Tabulated longitudinal speed of sound, density and Poisson's ratio of crystals of space group Cm that contain oxygen

This table collects the longitudinal speed of sound, density and Poisson's ratio of 18 crystals of space group Cm that contain oxygen. Each value was calculated in MACE with MACE-MPA-0+D3(BJ).

```json
[
  {"crystal": "Al2SiGeO7", "longitudinal speed of sound (km/s)": 8.5, "density (g/cm³)": 3.801, "Poisson's ratio": 0.298},
  {"crystal": "HfTi2Pb3O9", "longitudinal speed of sound (km/s)": 4.0, "density (g/cm³)": 8.653, "Poisson's ratio": 0.362},
  {"crystal": "LuGa3O6", "longitudinal speed of sound (km/s)": 5.6, "density (g/cm³)": 6.759, "Poisson's ratio": 0.319},
  {"crystal": "Zr3Hf3SN6O2", "longitudinal speed of sound (km/s)": 5.8, "density (g/cm³)": 8.380, "Poisson's ratio": 0.333},
  {"crystal": "MgZn4CdO6", "longitudinal speed of sound (km/s)": 5.6, "density (g/cm³)": 5.356, "Poisson's ratio": 0.371},
  {"crystal": "AlGa3O6", "longitudinal speed of sound (km/s)": 7.2, "density (g/cm³)": 5.335, "Poisson's ratio": 0.301},
  {"crystal": "ZrTiPb2O6", "longitudinal speed of sound (km/s)": 4.5, "density (g/cm³)": 7.708, "Poisson's ratio": 0.363},
  {"crystal": "Mg2SiGeO6", "longitudinal speed of sound (km/s)": 7.5, "density (g/cm³)": 4.198, "Poisson's ratio": 0.339},
  {"crystal": "MgZn3Cd2O6", "longitudinal speed of sound (km/s)": 5.2, "density (g/cm³)": 5.584, "Poisson's ratio": 0.387},
  {"crystal": "Lu4S5O", "longitudinal speed of sound (km/s)": 4.1, "density (g/cm³)": 7.273, "Poisson's ratio": 0.342},
  {"crystal": "LaLu5ScAlO12", "longitudinal speed of sound (km/s)": 5.0, "density (g/cm³)": 8.139, "Poisson's ratio": 0.334},
  {"crystal": "ZrSi2Ge4SnO16", "longitudinal speed of sound (km/s)": 8.3, "density (g/cm³)": 5.701, "Poisson's ratio": 0.258},
  {"crystal": "ScAlO3", "longitudinal speed of sound (km/s)": 7.9, "density (g/cm³)": 3.783, "Poisson's ratio": 0.259},
  {"crystal": "Sc2SiGeO7", "longitudinal speed of sound (km/s)": 7.8, "density (g/cm³)": 3.766, "Poisson's ratio": 0.324},
  {"crystal": "MgSn5O6", "longitudinal speed of sound (km/s)": 3.6, "density (g/cm³)": 5.517, "Poisson's ratio": 0.350},
  {"crystal": "MgZn2Be2O5", "longitudinal speed of sound (km/s)": 7.2, "density (g/cm³)": 4.341, "Poisson's ratio": 0.311},
  {"crystal": "GdGa3O6", "longitudinal speed of sound (km/s)": 5.4, "density (g/cm³)": 6.242, "Poisson's ratio": 0.350},
  {"crystal": "YAl2InO6", "longitudinal speed of sound (km/s)": 6.8, "density (g/cm³)": 4.700, "Poisson's ratio": 0.308}
]
```

The Poisson's ratio ranges from 0.258 for ZrSi2Ge4SnO16 to 0.387 for MgZn3Cd2O6. A crystal with a higher longitudinal speed of sound usually has a lower Poisson's ratio, with some exceptions. The trend does not hold for MgZn4CdO6 and Lu4S5O. Although the longitudinal speed of sound of MgZn4CdO6 is higher, at 5.6 km/s compared with 4.1 km/s, its Poisson's ratio is higher: 0.371 against 0.342. A further exception is MgZn3Cd2O6 against MgSn5O6: its longitudinal speed of sound is higher (5.2 km/s against 3.6 km/s), yet its Poisson's ratio is higher (0.387 against 0.350).